**Table of work function and mean nearest-neighbour distance for sheets that contain titanium**

Here we collect 7 sheets that contain titanium. For each, the work function and mean nearest-neighbour distance were calculated with rVV10, using the unnamed plane-wave code.

```json
[
  {"crystal": "TiS5", "form": "3 layers", "work function (eV)": 5.4, "mean nearest-neighbour distance (Å)": 2.286},
  {"crystal": "TiSeS", "form": "5 layers", "work function (eV)": 5.6, "mean nearest-neighbour distance (Å)": 2.485},
  {"crystal": "Ti2TaSe6", "form": "2 layers", "work function (eV)": 5.2, "mean nearest-neighbour distance (Å)": 2.588},
  {"crystal": "HfTiSe4", "form": "2 layers", "work function (eV)": 5.5, "mean nearest-neighbour distance (Å)": 2.617},
  {"crystal": "TiFeI6", "form": "2 layers", "work function (eV)": 5.3, "mean nearest-neighbour distance (Å)": 2.788},
  {"crystal": "Hf3TiTe8", "form": "3 layers", "work function (eV)": 5.0, "mean nearest-neighbour distance (Å)": 2.870},
  {"crystal": "Zr3TiTe8", "form": "single layer", "work function (eV)": 5.0, "mean nearest-neighbour distance (Å)": 2.877}
]
```

Among these crystals, Zr3TiTe8 has the largest mean nearest-neighbour distance, at 2.877 Å, and TiS5 the smallest mean nearest-neighbour distance, at 2.286 Å. Crystals with a larger work function mostly have a smaller mean nearest-neighbour distance, although this is a tendency rather than a strict rule. Not every pair follows this. Although TiSeS has a larger work function than TiS5 (5.6 eV against 5.4 eV), its mean nearest-neighbour distance is larger (2.485 Å against 2.286 Å).